The volume per atom and formation energy of 11 crystals that contain oxygen were calculated with PBE+U, using VASP 6.6.1, and are given in the table.

| crystal | structure | volume per atom (Å³) | formation energy (eV/atom) |
|---|---|---|---|
| Ba3NiO4F | I4/mcm | 17.2 | -2.65 |
| Tl2Fe2O3 | P2_1/c | 16.8 | -1.07 |
| Ba3VAgO6 | R-3c | 16.2 | -2.55 |
| Sr6Nb2MnO12 | C2/m | 15.2 | -3.11 |
| V2Hg2OF6 | I4_1/amd | 14.8 | -2.34 |
| BaLaNi2O5 | P4/mmm | 13.7 | -2.30 |
| Y3NiO6 | Cmc2_1 | 13.4 | -3.22 |
| V3CrCuO10 | C2/m | 12.4 | -2.04 |
| Ca2Co2O5 | Cc | 12.4 | -2.23 |
| ScMnO3 | P6_3cm | 11.4 | -2.99 |
| Li2GaNi3O6 | C2 | 9.1 | -1.68 |

Here volume per atom says little about formation energy. Formation energy is highest for Tl2Fe2O3 (-1.07 eV/atom) and lowest for Y3NiO6 (-3.22 eV/atom).